**Calculated band gap, electron affinity and ionisation energy for films with (100) faces**

For 19 films with (100) faces, band gap, electron affinity and ionisation energy were computed with LDA, using GPAW 26.7.0, and are collected below. Relaxation of the structures was done separately, with r2SCAN, ahead of these runs.

```json
[
  {"crystal": "SiGe2(100)", "crystal structure": "C2/m", "film": "11.9 Å, H-capped", "band gap (eV)": 1.00, "electron affinity (eV)": 3.358, "ionisation energy (eV)": 4.36},
  {"crystal": "CuBiSeO(100)", "crystal structure": "P4/nmm", "film": "7.8 Å", "band gap (eV)": 0.43, "electron affinity (eV)": 4.083, "ionisation energy (eV)": 4.52},
  {"crystal": "Si2Sn(100)", "crystal structure": "I-4m2", "film": "8.2 Å, H-capped", "band gap (eV)": 0.75, "electron affinity (eV)": 3.851, "ionisation energy (eV)": 4.60},
  {"crystal": "Ga3Sb2P(100)", "crystal structure": "Imm2", "film": "8.3 Å", "band gap (eV)": 0.81, "electron affinity (eV)": 4.196, "ionisation energy (eV)": 5.00},
  {"crystal": "GaIn2SbAs2(100)", "crystal structure": "Imm2", "film": "8.6 Å", "band gap (eV)": 0.84, "electron affinity (eV)": 4.219, "ionisation energy (eV)": 5.06},
  {"crystal": "AlIn2As3(100)", "crystal structure": "I-4m2", "film": "6.3 Å", "band gap (eV)": 0.33, "electron affinity (eV)": 4.875, "ionisation energy (eV)": 5.21},
  {"crystal": "InI(100)", "crystal structure": "Cmcm", "film": "7.1 Å", "band gap (eV)": 1.72, "electron affinity (eV)": 3.634, "ionisation energy (eV)": 5.35},
  {"crystal": "Zn3TeSeS(100)", "crystal structure": "Imm2", "film": "6.1 Å", "band gap (eV)": 1.47, "electron affinity (eV)": 4.058, "ionisation energy (eV)": 5.53},
  {"crystal": "AlGa2P3(100)", "crystal structure": "C2", "film": "17.3 Å", "band gap (eV)": 1.06, "electron affinity (eV)": 4.529, "ionisation energy (eV)": 5.59},
  {"crystal": "Mg2SeS(100)", "crystal structure": "Pmmn", "film": "3.8 Å", "band gap (eV)": 1.82, "electron affinity (eV)": 3.926, "ionisation energy (eV)": 5.75},
  {"crystal": "LiGaO2(100)", "crystal structure": "Pna2_1", "film": "8.1 Å", "band gap (eV)": 1.94, "electron affinity (eV)": 4.055, "ionisation energy (eV)": 6.00},
  {"crystal": "Cs2PdI6(100)", "crystal structure": "I4/mmm", "film": "17.7 Å", "band gap (eV)": 0.46, "electron affinity (eV)": 5.593, "ionisation energy (eV)": 6.06},
  {"crystal": "CdHgS2(100)", "crystal structure": "Pca2_1", "film": "10.8 Å", "band gap (eV)": 1.02, "electron affinity (eV)": 5.036, "ionisation energy (eV)": 6.06},
  {"crystal": "ZrSO(100)", "crystal structure": "P4/nmm", "film": "9.0 Å", "band gap (eV)": 1.57, "electron affinity (eV)": 4.678, "ionisation energy (eV)": 6.24},
  {"crystal": "BSbO4(100)", "crystal structure": "I-4", "film": "12.0 Å", "band gap (eV)": 2.25, "electron affinity (eV)": 4.392, "ionisation energy (eV)": 6.64},
  {"crystal": "GaInS3(100)", "crystal structure": "C2/m", "film": "8.0 Å", "band gap (eV)": 1.30, "electron affinity (eV)": 5.417, "ionisation energy (eV)": 6.72},
  {"crystal": "SiO2(100)", "crystal structure": "C222_1", "film": "13.0 Å", "band gap (eV)": 2.13, "electron affinity (eV)": 4.647, "ionisation energy (eV)": 6.77},
  {"crystal": "Zn2AgBO4(100)", "crystal structure": "I-42m", "film": "7.1 Å", "band gap (eV)": 0.70, "electron affinity (eV)": 6.084, "ionisation energy (eV)": 6.78},
  {"crystal": "GeO2(100)", "crystal structure": "rutile", "film": "4.4 Å", "band gap (eV)": 2.63, "electron affinity (eV)": 6.256, "ionisation energy (eV)": 8.88}
]
```

Set side by side, ionisation energy and electron affinity mostly move in the same direction, a higher ionisation energy going with a larger electron affinity. An exception is InI(100) against CuBiSeO(100). Its ionisation energy is higher (5.35 eV against 4.52 eV), yet its electron affinity is smaller (3.634 eV against 4.083 eV).